The distance to the site's neighbours, change in volume per atom and substitution energy shown for these 9 point defects in crystals that contain molybdenum come from PBE+D3(BJ) calculations run in VASP 6.6.1.

| crystal | crystal structure | defect | mean distance to neighbours (Å) | change in volume (%) | substitution energy (eV) |
|---|---|---|---|---|---|
| Mo2Te2SeS | P3m1 | Sb-doped, cell of 24 atoms | 2.779 | -0.6 | 0.80 |
| VMoSe2S2 | P3m1 | As-doped, cell of 24 atoms | 2.556 | -1.0 | 1.41 |
| Mo4Se3S5 | P3m1 | W-doped, cell of 36 atoms | 2.463 | 0.1 | 0.26 |
| WMo3TeS7 | P3m1 | Sb-doped, cell of 36 atoms | 2.821 | 2.1 | 4.25 |
| ReMo3S8 | Pmm2 | As-doped, cell of 24 atoms | 2.538 | -0.8 | 1.43 |
| TaMoSe2S2 | P-6m2 | In-doped, cell of 24 atoms | 2.597 | 3.9 | 4.13 |
| Mo2TeSe2S | P3m1 | As-doped, cell of 36 atoms | 2.576 | -1.1 | 0.34 |
| WMoSe3S | P3m1 | N-doped, cell of 24 atoms | 2.004 | -1.2 | 1.90 |
| WMo3Se2S6 | P3m1 | Sb-doped, cell of 36 atoms | 2.808 | 0.5 | 2.18 |

Of the crystals listed, Sb-doped WMo3TeS7 has the largest distance to the site's neighbours, at 2.821 Å, and N-doped WMoSe3S the smallest, at 2.004 Å. A larger distance to the site's neighbours mostly goes with a larger change in volume per atom. As-doped Mo2TeSe2S has a larger distance to the site's neighbours than W-doped Mo4Se3S5 (2.576 Å against 2.463 Å). Its change in volume per atom, at -1.1 %, is nevertheless smaller than the 0.1 % of W-doped Mo4Se3S5.

All defects are treated as neutral. Their energies refer to atoms exchanged with the pure elements.